Worked example: maximum atomic spin moment and gap between filled and empty levels of point defects in crystals that contain oxygen

Consider the 7 point defects in crystals that contain oxygen in the table below, whose maximum atomic spin moment and gap between filled and empty levels have been obtained from LDA calculations run in CP2K 2026.2. We start from structures that had already been relaxed with PBEsol.

| crystal | crystal structure | defect | max. spin moment of an atom (μB) | gap between filled and empty levels (eV) |
|---|---|---|---|---|
| YScSi2O7 | C2 | Si vacancy, cell of 32 atoms | 0.000 | 0.000 |
| ScGa2InO6 | R3 | Sc vacancy, cell of 39 atoms | 0.471 | 0.000 |
| MgSnO3 | R-3 | Na-doped, cell of 40 atoms | 0.101 | 0.000 |
| ScInSi2O7 | C2 | In interstitial, cell of 34 atoms | 0.264 | 0.046 |
| ZrSiO4 | Imm2 | 25% Sb, −1.5% biaxial strain in the (110) plane | 0.448 | 0.533 |
| Al3GaO6 | Cm | far pair of N dopants, cell of 30 atoms | 0.891 | 0.683 |
| Mg3MnO4 | C2/m | Mg-on-Mn antisite, cell of 32 atoms | 4.715 | 1.225 |

If we split the table, the 3 crystals that contain scandium come to a mean gap between filled and empty levels of 0.015 eV, and the remaining ones to 0.610 eV. As a rule, though not without exceptions, a larger gap between filled and empty levels goes together with a larger maximum atomic spin moment in this table. A case that runs against it is the In interstitial in ScInSi2O7, whose gap between filled and empty levels of 0.046 eV exceeds the 0.000 eV of the Sc vacancy in ScGa2InO6, while its maximum atomic spin moment of 0.264 μB is smaller than the value for the Sc vacancy in ScGa2InO6, 0.471 μB.